Below are 13 point defects in crystals that contain mercury with their maximum shift of a host atom, outward shift of the neighbours and maximum gap near the Fermi level. All values are calculated: PBE, run in the unnamed code.

| crystal | crystal structure | defect | max. shift of a host atom (Å) | mean outward shift of neighbours (Å) | max. gap near the Fermi level (eV) |
|---|---|---|---|---|---|
| MgHgS2 | P-4m2 | S vacancy, cell of 31 atoms | 0.7 | -0.17 | 1.51 |
| Zn7HgSe2S6 | Cm | Zn vacancy (site 5 of 7), cell of 31 atoms | 0.2 | -0.07 | 1.29 |
| Be3CdHgSe5 | Imm2 | Se vacancy (site 5 of 5), cell of 49 atoms | 0.8 | 0.57 | 1.25 |
| Mg4ZnHgSe2S4 | Cm | Mg vacancy (site 3 of 4), cell of 23 atoms | 0.9 | 0.27 | 1.19 |
| MgCd3HgTe5 | Imm2 | Te vacancy (site 3 of 5), cell of 29 atoms | 0.9 | -0.13 | 0.89 |
| Mg2ZnHgO4 | Amm2 | Zn-on-Hg antisite, cell of 32 atoms | 0.2 | -0.24 | 0.89 |
| Mg2ZnCd4HgTe8 | Imm2 | Zn-on-Mg antisite (site 1 of 2), cell of 32 atoms | 0.1 | -0.10 | 0.57 |
| ZnHg2Te3 | C2 | Zn-on-Te antisite (2-fold site), cell of 24 atoms | 0.4 | -0.02 | 0.49 |
| Zn4Cd3HgSe8 | R3m | Zn vacancy (site 2 of 2), cell of 31 atoms | 0.3 | -0.06 | 0.49 |
| CdHgTeS | P-4m2 | Te vacancy (next to 4 Hg), cell of 31 atoms | 2.7 | -0.35 | 0.44 |
| ZnHg2TeS2 | Imm2 | Hg-on-Te antisite, cell of 30 atoms | 0.3 | 0.14 | 0.42 |
| Hg4GeSnSe8 | C2 | Hg vacancy (site 3 of 3), cell of 27 atoms | 1.2 | -0.31 | 0.41 |
| HgCdSe2 | R3m | Se-on-Hg antisite, cell of 28 atoms | 0.1 | 0.03 | 0.28 |

The maximum gap near the Fermi level is largest for the S vacancy in MgHgS2, with 1.51 eV, and smallest for the Se-on-Hg antisite in HgCdSe2, with 0.28 eV. The outward shift of the neighbours and the maximum gap near the Fermi level show no clear connection here. Mean maximum gap near the Fermi level: 1.01 eV for the 5 crystals that contain magnesium, 0.63 eV for the rest.